Lattice parameter a, density and band gap across crystals of space group R3m that contain arsenic

Values for lattice parameter a, density and band gap of 7 crystals of space group R3m that contain arsenic come from PBE+rVV10L calculations run in VASP 6.6.1. Mean atomic masses are from the formulas, not from the runs.

```
crystal	a (Å)	density (g/cm³)	mean atomic mass (u)	band gap (eV)
AlBAsN	3.27	4.184	31.68	0.3
NiAgAsCl	3.32	6.323	69.23	0.0
GaAlAs2	4.05	4.374	61.64	0.7
Al2Ga3As5	4.05	4.524	63.77	0.6
ZnGeAs2	4.06	5.111	71.96	0.0
Zn2AsBr	4.16	4.571	71.40	0.0
In2SbAs	4.51	5.452	106.58	0.0
```

At 6.323 g/cm³, the density of NiAgAsCl is the highest here. The density of AlBAsN, 4.184 g/cm³, is the lowest. A larger band gap usually goes with a lower density. An exception: GaAlAs2 has a larger band gap than AlBAsN (0.7 eV, 0.3 eV), and still its density is higher (4.374 g/cm³, 4.184 g/cm³). The density averages 4.361 g/cm³ over the 3 crystals that contain aluminium and 5.364 g/cm³ over the rest.